## Crystals of space group Cm that contain oxygen: band gap, density and volume per atom

In this section we turn to 12 crystals of space group Cm that contain oxygen, whose band gap, density and volume per atom were calculated with r2SCAN using GPAW 26.7.0 and are set out in the table below.

```
crystal,band gap (eV),density (g/cm³),volume per atom (Å³)
Mg2TiSiO6,4.0,3.37,10.87
Al2SiGeO7,4.4,3.83,10.50
MgTiO3,3.0,4.04,9.88
Mg2SiSnO6,2.9,4.18,11.59
YAlO3,2.9,4.40,12.36
Nb2O5,3.0,4.95,12.74
In2SiGeO7,3.2,5.34,12.50
Ba3SrCu4O8,0.0,5.67,16.13
Ti4Pb2ClO9F,2.6,5.76,13.63
CdCu2SiSeO3,0.0,5.84,14.02
In3Cu5O4,0.0,6.35,15.82
ScTa2InO8,3.5,7.05,12.76
```

The volume per atom broadly moves against the band gap, so that crystals whose band gap is larger tend to have a volume per atom that is smaller. The tendency does not hold everywhere. Compared with Mg2SiSnO6, ScTa2InO8 has the larger band gap (3.5 eV against 2.9 eV) but a volume per atom that is larger, 12.76 Å³ against 11.59 Å³. Averaged over the 3 crystals that contain copper, the band gap comes to 0.0 eV, compared with 3.3 eV for the remainder.